This entry collects 11 point defects in crystals that contain zirconium. For each one I list the maximum shift of a host atom and defect formation energy, calculated in VASP 6.6.1 at the r2SCAN level.

```
crystal,crystal structure,defect,max. shift of a host atom (Å),defect formation energy (eV)
ZrW2,cubic Laves,"W-on-Zr antisite, cell of 24 atoms",0.021,1.372
ZrHf3N4,P4/mmm,"N vacancy (next to 2 Hf and 4 Zr), cell of 31 atoms",0.056,3.288
Zr2Ir,I4/mcm,"Ir vacancy, cell of 23 atoms",0.060,1.458
Zr4Co7Si6,Im-3m,"Si-on-Co antisite (6-fold site), cell of 34 atoms",0.081,2.912
Zr3CN2,I4/mmm,"N vacancy, cell of 29 atoms",0.093,3.734
ZrPtSi,Pnma,"Zr vacancy, cell of 23 atoms",0.125,3.932
ZrN,rock salt,"H interstitial, cell of 33 atoms",0.141,1.378
ZrHf3O8,Pmm2,"Zr interstitial, cell of 25 atoms",0.191,4.065
ZrHf2GeO8,P2/m,"Li interstitial, cell of 25 atoms",0.348,-0.386
Zr2CS,P6_3/mmc,"S interstitial, cell of 33 atoms",1.378,4.986
ZrMoN2,P-6m2,"O interstitial, cell of 33 atoms",2.273,-1.618
```

There is no clear trend linking the maximum shift of a host atom to the defect formation energy across these rows. I get the smallest maximum shift of a host atom for the W-on-Zr antisite in ZrW2 (0.021 Å) and the largest maximum shift of a host atom for the O interstitial in ZrMoN2 (2.273 Å). I treat the defects as neutral and take the pure elements as the reservoir for added or removed atoms.